Maximum gap near the Fermi level and substitution energy of cadmium-doped crystals from calculation

The table below lists 14 cadmium-doped crystals together with their maximum gap near the Fermi level and substitution energy, all of which were calculated with LDA in VASP.

```
crystal    crystal structure                                                               defect  max. gap near the Fermi level (eV)  substitution energy (eV)
LiAlO2                  R-3m                                           Cd-doped, cell of 64 atoms                               5.094                      7.37
AlN                 wurtzite                                           Cd-doped, cell of 36 atoms                               3.676                      6.23
AlGa2InO6                 R3                                           Cd-doped, cell of 40 atoms                               2.729                      3.18
ScIn3O6                   R3                                           Cd-doped, cell of 40 atoms                               2.118                      3.18
Ga3InO6                   R3                                           Cd-doped, cell of 40 atoms                               2.005                      4.12
AlIn3O6                   R3                                           Cd-doped, cell of 40 atoms                               1.735                      3.06
Li2MnO3                 C2/m                                           Cd-doped, cell of 36 atoms                               1.449                      4.00
Al2GaP3                 P3m1                                           Cd-doped, cell of 24 atoms                               1.154                      1.55
Al4AsP3                 Amm2  Cd-doped, −1.2% biaxial strain in the (001) plane, cell of 32 atoms                               1.065                      1.88
Al2AsP                  P3m1                                           Cd-doped, cell of 36 atoms                               0.752                      1.63
Al2SbAs                  R3m                                           Cd-doped, cell of 28 atoms                               0.604                      0.75
GaIn5P6                   Pm                                           Cd-doped, cell of 24 atoms                               0.554                      0.95
InAlSb2                  R3m                                           Cd-doped, cell of 28 atoms                               0.424                      0.55
GaIn2AsP2               P3m1                                           Cd-doped, cell of 24 atoms                               0.327                      1.11
```

If we order the crystals by substitution energy, we see that those with a higher substitution energy mostly also have a larger maximum gap near the Fermi level, though not in every case. A counterexample is provided by Cd-doped Ga3InO6, whose substitution energy of 4.12 eV is higher than the 3.18 eV of Cd-doped AlGa2InO6, while its maximum gap near the Fermi level (2.005 eV) is nevertheless smaller than the 2.729 eV of Cd-doped AlGa2InO6. Another case runs against the tendency too. The substitution energy of Cd-doped GaIn2AsP2 is higher than that of Cd-doped Al2SbAs, 1.11 eV as against 0.75 eV, but Cd-doped GaIn2AsP2 shows a smaller maximum gap near the Fermi level, 0.327 eV as opposed to 0.604 eV. Among the crystals in the table, 6 contain oxygen. Their mean substitution energy is 4.15 eV, whereas the mean for the others is 1.83 eV.

The defects considered here are neutral, and their energies refer to atoms exchanged with the pure elements.